## Computed density of states near the Fermi level and electron mean free path at 300 K in crystals of three elements

The table lists 11 crystals of three elements with their density of states near the Fermi level and electron mean free path at 300 K, all calculated with r2SCAN in the unnamed code.

```
crystal	DOS within 0.2 eV of the Fermi level (states/eV per atom)	electron mean free path at 300 K (nm)
NbAlC2 (R-3m)	0.152	5.4
Hf2CN (Pmmn)	0.182	11.8
TaAl2Cu (P4/mmm)	0.243	22.5
TaW2Si6 (Fmmm)	0.245	12.7
Sc3AlN (Pm-3m)	0.459	8.7
TiTaRe2 (P4mm)	0.470	11.6
MgSc3O (Pm-3m)	0.520	8.1
V2GaC (P6_3/mmc)	0.564	5.7
TiCu4Ag (F-43m)	0.656	2.2
La3ZrO (Pm-3m)	0.945	2.9
V3MoSi2 (Fmm2)	0.978	1.8
```

The density of states near the Fermi level is highest for V3MoSi2 (0.978 states/eV per atom) and lowest for NbAlC2 (0.152 states/eV per atom). Sorting by electron mean free path at 300 K roughly sorts by density of states near the Fermi level as well, but in the opposite direction. This does not hold for TiTaRe2 against NbAlC2. With 11.6 nm its electron mean free path at 300 K is longer than the 5.4 nm of NbAlC2, but its density of states near the Fermi level is higher: 0.470 states/eV per atom compared with 0.152 states/eV per atom.